The table lists density, elastic constant C33 and elastic constant C44 for 8 crystals of two elements, calculated with PBEsol in VASP.

\begin{tabular}{lrrrr}
\hline
crystal & structure & density (g/cm³) & C33 (GPa) & C44 (GPa) \\
\hline
VO2 & rutile & 4.8 & 437.52 & 134.8 \\
Nb2C & CdI2 type & 7.9 & 429.66 & 34.0 \\
Ta3Be2 & P4/mbm & 13.5 & 301.78 & 125.2 \\
WAs2 & I4/mcm & 11.2 & 256.21 & 76.6 \\
BaSi2 & P6/mmm & 4.4 & 100.44 & 50.2 \\
MnHg & P4/mmm & 12.3 & 93.82 & 56.2 \\
SrTe2 & I4/mcm & 5.7 & 53.03 & 21.8 \\
Li3Pd & I4/mmm & 3.7 & 39.52 & 32.2 \\
\hline
\end{tabular}

There is a general tendency for a higher elastic constant C33 to go with a higher elastic constant C44. A departure from this pattern is seen for Nb2C and WAs2. Their elastic constants C33 are 429.66 GPa and 256.21 GPa, so Nb2C has the higher elastic constant C33, but the elastic constants C44 are 34.0 GPa and 76.6 GPa, so the elastic constant C44 of Nb2C is lower.

For VO2 and Nb2C, the elastic constant C33 is nearly equal (437.52 GPa against 429.66 GPa), whereas the elastic constant C44 differs markedly (134.8 GPa against 34.0 GPa). The highest elastic constant C33 in the table belongs to VO2 (437.52 GPa), the lowest to Li3Pd (39.52 GPa).